These 15 films that contain tellurium are listed with their electron affinity and ionisation energy, which we calculated with PBEsol in the unnamed plane-wave code.

| crystal | crystal structure | film | electron affinity (eV) | ionisation energy (eV) |
|---|---|---|---|---|
| Zn2BeTeSe2(11-20) | P3m1 | 9.9 Å | 3.607 | 5.55 |
| WTeO6(10-10) | R-3 | 4.4 Å | 7.585 | 8.73 |
| Sr5TeSe4(100) | I4/m | 19.9 Å | 2.618 | 4.44 |
| CdTe(110) | zinc blende | 13.8 Å | 4.038 | 5.25 |
| Sn2Pb3Te4Se(100) | I4mm | 6.7 Å | 4.186 | 4.28 |
| Sn3Te2Se(10-10) | P-3m1 | 11.3 Å | 4.303 | 4.34 |
| Mg2Zn3Te5(010) | R3m | 8.7 Å | 3.343 | 5.52 |
| Ge2SnTe2Se(010) | Cm | 10.4 Å | 4.202 | 4.60 |
| GeSnTe2(11-20) | R3m | 8.6 Å | 4.071 | 4.52 |
| MgHgTe2(110) | I-42d | 6.8 Å | 3.786 | 5.31 |
| GeSn4Te5(100) | I4 | 19.7 Å | 3.884 | 4.33 |
| Pb3Te2S(100) | I4/mmm | 11.1 Å | 4.433 | 4.47 |
| Mn3Cd2Te5(11-20) | R3m | 9.0 Å | 4.542 | 4.56 |
| Mg2Zn2TeSe3(11-20) | – | 8 Å, Te at the surface | 3.634 | 5.80 |
| ZnHgTeSe(11-20) | R3m | 6.5 Å | 4.294 | 5.28 |

The largest electron affinity belongs to WTeO6(10-10), at 7.585 eV, and the smallest electron affinity to Sr5TeSe4(100), at 2.618 eV. Sorting by electron affinity does not put the ionisation energy in any recognisable order.